# Computed mean nearest-neighbour distance and formation energy of crystals that contain nitrogen

What you see in the table are the mean nearest-neighbour distance and formation energy of 10 crystals that contain nitrogen, calculated with r2SCAN using VASP 6.6.1. The mean atomic mass is not a calculated result. It follows directly from the formula.

```
crystal     structure  mean atomic mass (u)  mean nearest-neighbour distance (Å)  formation energy (eV/atom)
Ti4CN2         I4/mmm                  33.1                                 2.08                      −1.494
Ti4NbN5          C2/m                  35.4                                 2.11                      −1.817
HfNbN2             Cm                  74.9                                 2.20                      −1.614
Ca2H3NO6        P-62m                  16.1                                 1.32                      −1.699
Ta6CN5           P2/m                  97.3                                 2.18                      −0.954
ZrTi2N3          P2/m                  38.2                                 2.16                      −1.922
ZrHf3Nb2N6      P-3m1                  74.7                                 2.23                      −1.740
AlSb2As2N       I-4m2                  72.4                                 2.37                       0.271
ScAl4Ga3N8         Cm                  29.6                                 1.91                      −1.294
Ca2ZnN2        I4/mmm                  34.7                                 2.06                      −0.887
```

If you scan the mean nearest-neighbour distance column, the top value belongs to AlSb2As2N with 2.37 Å and the bottom value to Ca2H3NO6 with 1.32 Å. If you sort by mean nearest-neighbour distance, the mean atomic mass tends to climb along with it. It is a tendency, not a strict rule. Not every pair fits. For AlSb2As2N the mean nearest-neighbour distance is 2.37 Å and for Ta6CN5 it is 2.18 Å, so AlSb2As2N is ahead there. Its mean atomic mass, however, is lower: 72.4 u for AlSb2As2N, 97.3 u for Ta6CN5. HfNbN2 and ZrTi2N3 have nearly the same mean nearest-neighbour distance, 2.20 Å and 2.16 Å, but their mean atomic mass differs clearly: 74.9 u against 38.2 u. Keep in mind that a calculation of this kind cannot show whether each of these crystals can actually be made. Some of them exist only on paper.